Width of the top valence band, volume per atom and shortest interatomic distance of crystals with the zinc-blende structure

The following table gives width of the top valence band, volume per atom and shortest interatomic distance for 20 crystals with the zinc-blende structure, as calculated by the unnamed code at the r2SCAN level. Mean atomic mass is derived from the formula, not from the calculations.

| crystal | mean atomic mass (u) | top valence band width (eV) | volume per atom (Å³) | shortest distance (Å) |
|---|---|---|---|---|
| SiC | 20 | 4.8 | 10.3 | 1.89 |
| CaO | 28 | 0.6 | 17.7 | 2.26 |
| BN | 12 | 6.7 | 5.9 | 1.56 |
| AlN | 20 | 2.7 | 10.4 | 1.89 |
| BP | 21 | 5.7 | 11.7 | 1.96 |
| GaAs | 72 | 3.4 | 22.7 | 2.45 |
| AlSb | 74 | 2.8 | 29.5 | 2.67 |
| BeS | 21 | 3.4 | 14.4 | 2.11 |
| ZnS | 49 | 2.8 | 19.6 | 2.33 |
| AlAs | 51 | 2.9 | 22.9 | 2.46 |
| BeSe | 44 | 3.3 | 17.2 | 2.23 |
| NaI | 75 | 0.5 | 44.5 | 3.07 |
| ZnSe | 72 | 2.7 | 22.7 | 2.45 |
| GaP | 50 | 3.5 | 20.2 | 2.36 |
| BAs | 43 | 5.4 | 13.7 | 2.07 |
| CdS | 72 | 2.2 | 25.4 | 2.54 |
| NaCl | 29 | 0.3 | 29.4 | 2.67 |
| InP | 73 | 2.9 | 25.8 | 2.56 |
| CdSe | 96 | 2.1 | 28.8 | 2.66 |
| PbTe | 167 | 2.0 | 48.3 | 3.15 |

The data show a general tendency for width of the top valence band to fall as volume per atom rises. GaAs and AlN do not follow this tendency. The volume per atom of GaAs is larger (22.7 Å³ vs. 10.4 Å³), yet its width of the top valence band is larger than that of AlN (3.4 eV vs. 2.7 eV).